Results for manganese-doped crystals that contain selenium, distance to the site's neighbours, change in volume per atom and substitution energy

With MACE-MPA-0 in MACE 0.3.16, the distance to the site's neighbours, change in volume per atom and substitution energy were calculated for 7 manganese-doped crystals that contain selenium. The results are listed in the table.

```
crystal     crystal structure                      defect  mean distance to neighbours (Å)  change in volume (%)  substitution energy (eV)
Rh3Pb2Se2                R-3m  Mn-doped, cell of 28 atoms                            2.880                -1.516                     0.763
Hg2TeSe                  P3m1  Mn-doped, cell of 36 atoms                            2.688                -0.779                    -0.201
GaAgSe2                 I-42d  Mn-doped, cell of 32 atoms                            2.586                -0.578                    -0.216
Ti3SeS2                 P-6m2  Mn-doped, cell of 24 atoms                            2.581                 0.739                     1.956
Cu2ZnSnSe4              I-42m  Mn-doped, cell of 32 atoms                            2.529                 1.245                    -0.143
SrYCuSe3                 Cmcm  Mn-doped, cell of 36 atoms                            2.521                 0.404                     0.480
Cu3AsSe4                I-42m  Mn-doped, cell of 32 atoms                            2.452                 1.621                    -0.479
```

The distance to the site's neighbours ranges from 2.452 Å for Mn-doped Cu3AsSe4 to 2.880 Å for Mn-doped Rh3Pb2Se2. In most cases, a larger distance to the site's neighbours goes with a smaller change in volume per atom. Exceptions may occur. Against this tendency, the change in volume per atom of Mn-doped Ti3SeS2 (0.739 %) is larger than that of Mn-doped SrYCuSe3 (0.404 %), although Mn-doped Ti3SeS2 has a larger distance to the site's neighbours (2.581 Å against 2.521 Å). A close pair in distance to the site's neighbours is formed by Mn-doped GaAgSe2 and Mn-doped Ti3SeS2, with 2.586 Å and 2.581 Å. In change in volume per atom they are clearly apart: -0.578 % and 0.739 %.